Maximum zone-centre phonon frequency without LO shift and longitudinal speed of sound of crystals that contain nickel

For 12 crystals that contain nickel, we calculate the maximum zone-centre phonon frequency without LO shift and longitudinal speed of sound with PET-OMat-S, running the calculations in UPET, and collect the results in the table below.

| crystal | max. phonon at Γ, no LO shift (cm⁻¹) | longitudinal speed of sound (km/s) |
|---|---|---|
| In2Ni2Cu (P3m1) | 243 | 4.1 |
| GdNiSi (P4/nmm) | 313 | 4.4 |
| Fe2NiPt (Pmm2) | 252 | 4.7 |
| Ni2PdPtSi2Ge2 (Pm) | 360 | 4.9 |
| NiCuRu (I4mm) | 254 | 5.5 |
| FeCo2Ni (Pmmm) | 265 | 5.5 |
| Mg3Ni (Cu3Au type) | 331 | 5.6 |
| CoNiPtSi6 (I4mm) | 391 | 5.7 |
| Ta3NiC4 (Immm) | 928 | 6.1 |
| CoNiW2Si8 (P2/m) | 440 | 6.1 |
| Co2Ni2Si3Ge (Pm) | 405 | 6.2 |
| Fe3NiB2 (Cmcm) | 524 | 7.1 |

The longitudinal speed of sound ranges from 4.1 km/s for In2Ni2Cu up to 7.1 km/s for Fe3NiB2. Where the longitudinal speed of sound is higher, the maximum zone-centre phonon frequency without LO shift tends to be higher too.

With a longitudinal speed of sound of 5.5 km/s, NiCuRu outranks GdNiSi at 4.4 km/s. Its maximum zone-centre phonon frequency without LO shift, however, comes out lower: 254 cm⁻¹ for NiCuRu against 313 cm⁻¹ for GdNiSi. Similar longitudinal speeds of sound do not guarantee similar maximum zone-centre phonon frequencies without LO shift. Ta3NiC4 has 6.1 km/s and 928 cm⁻¹, while Co2Ni2Si3Ge has 6.2 km/s and 405 cm⁻¹.